# Aluminium-doped crystals that contain cobalt: calculated change in volume per atom and distance to the site's neighbours

The table below lists the change in volume per atom and distance to the site's neighbours of 15 aluminium-doped crystals that contain cobalt, as calculated with PET-OMat-S in UPET.

\begin{tabular}{lrrrr}
\hline
crystal & crystal structure & defect & change in volume (\%) & mean distance to neighbours (Å) \\
\hline
Fe2CoPd & P4/mmm & Al-doped, cell of 32 atoms & 0.249 & 2.6807 \\
ZrGaCo2 & Heusler & Al-doped, cell of 32 atoms & -0.001 & 2.6118 \\
CoRuSi & P-62m & Al-doped, cell of 27 atoms & 0.556 & 2.5470 \\
Co & fcc & Al-doped, cell of 27 atoms & 0.664 & 2.5351 \\
Co3NiSi8 & Pm-3m & Al-doped, cell of 24 atoms & 4.611 & 2.5101 \\
VCo2Sn & Heusler & Al-doped, cell of 32 atoms & -1.506 & 2.4960 \\
GaCo & CsCl type & Al-doped, cell of 32 atoms & -0.228 & 2.4947 \\
MnCo2Ge & Heusler & Al-doped, cell of 32 atoms & -0.287 & 2.4916 \\
FeCo2Si & Heusler & Al-doped, cell of 32 atoms & 0.596 & 2.4831 \\
MnCo2Si & Heusler & Al-doped, cell of 32 atoms & 0.526 & 2.4804 \\
MnCo7 & R-3m & Al-doped, cell of 32 atoms & 0.372 & 2.4468 \\
CoPdSi & P-62m & Al-doped, cell of 27 atoms & 0.860 & 2.4407 \\
CoSi2 & I4/mmm & Al-doped, −0.8\% biaxial strain in the (001) plane, cell of 24 atoms & 0.899 & 2.3700 \\
Co2B & I4/mcm & Al-doped, cell of 24 atoms & 4.873 & 2.2738 \\
Ga2CoO4 & spinel & Al-doped, cell of 28 atoms & -1.151 & 1.8361 \\
\hline
\end{tabular}

Among all entries, Al-doped Fe2CoPd shows the largest distance to the site's neighbours and Al-doped Ga2CoO4 the smallest distance to the site's neighbours, with values of 2.6807 Å and 1.8361 Å respectively. In this table, distance to the site's neighbours and change in volume per atom show no clear relation to each other. The comparison of Al-doped Co3NiSi8 with Al-doped FeCo2Si shows that nearly equal distance to the site's neighbours (2.5101 Å against 2.4831 Å) can come with a clearly different change in volume per atom (4.611 % against 0.596 %).